### Table of mean nearest-neighbour distance and surface energy for films that contain platinum

All 12 films that contain platinum in the table were run through SevenNet 0.13.0 with SevenNet-l3i5 to obtain their mean nearest-neighbour distance and surface energy.

```
crystal,crystal structure,film,mean nearest-neighbour distance (Å),surface energy (J/m²)
LiMg2Pt(110),Heusler,9.0 Å,2.721,0.64
BaPtSb(11-20),P-6m2,9.1 Å,2.844,0.51
Cu2Pt(11-20),CdI2 type,5.4 Å,2.461,1.88
FeNi2Pt(11-20),P-6m2,7.9 Å,2.408,1.96
Cu4Pt(001),Immm,13.0 Å,2.549,1.83
NbPt8(001),I4/mmm,5.9 Å,2.715,1.73
VPt3(111),Cu3Au type,6.8 Å,2.702,1.52
TiPtSi2(100),Pmn2_1,3.5 Å,2.422,1.31
Cu5Pt(10-10),P-3m1,4.5 Å,2.452,1.64
FePt(11-20),R-3m,8.1 Å,2.528,1.83
PtSn4(110),Ccce,8.4 Å,2.729,0.42
In2Pt(111),antifluorite,7.5 Å,2.780,0.61
```

BaPtSb(11-20) has the largest mean nearest-neighbour distance of the set, 2.844 Å, while the smallest mean nearest-neighbour distance is that of FeNi2Pt(11-20), 2.408 Å. Set side by side, mean nearest-neighbour distance and surface energy mostly run against each other, a larger mean nearest-neighbour distance going with a lower surface energy. Compared with TiPtSi2(100), Cu4Pt(001) has a larger mean nearest-neighbour distance, 2.549 Å against 2.422 Å, and nevertheless a higher surface energy, 1.83 J/m² against 1.31 J/m². A further pair goes against the trend as well. Compared with Cu5Pt(10-10), FePt(11-20) has the larger mean nearest-neighbour distance, 2.528 Å against 2.452 Å, but its surface energy, at 1.83 J/m², is higher than the 1.64 J/m² of Cu5Pt(10-10). The mean nearest-neighbour distance of LiMg2Pt(110) is 2.721 Å, close to the 2.715 Å of NbPt8(001), yet the surface energy is 0.64 J/m² for one and 1.73 J/m² for the other.